**A table of crystals of space group I-42d with their density and transverse speed of sound**

The table lists 9 crystals of space group I-42d with their density and transverse speed of sound, calculated with SevenNet-l3i5+D3(BJ) in SevenNet.

| crystal | density (g/cm³) | transverse speed of sound (km/s) |
|---|---|---|
| AlInP2 | 3.7 | 3.088 |
| AlAgS2 | 4.0 | 1.869 |
| LiGaSe2 | 4.3 | 1.888 |
| AgGaS2 | 4.7 | 1.732 |
| AlInAs2 | 4.7 | 2.322 |
| InAlSb2 | 5.0 | 1.711 |
| ZnPbP2 | 5.8 | 1.958 |
| AgInTe2 | 5.9 | 1.269 |
| GaAgTe2 | 6.0 | 1.206 |

Comparing any two crystals, the one with the higher density usually has the lower transverse speed of sound. The tendency does not hold for AlInAs2 and AlAgS2. Although AlInAs2 has the higher density, 4.7 g/cm³ compared with 4.0 g/cm³, its transverse speed of sound of 2.322 km/s is higher than the 1.869 km/s of AlAgS2. ZnPbP2 and AgGaS2 also do not follow the rule. Judged by density, ZnPbP2 ranks above AgGaS2 (5.8 g/cm³ against 4.7 g/cm³), whereas its transverse speed of sound is higher than that of AgGaS2, at 1.958 km/s compared with 1.732 km/s.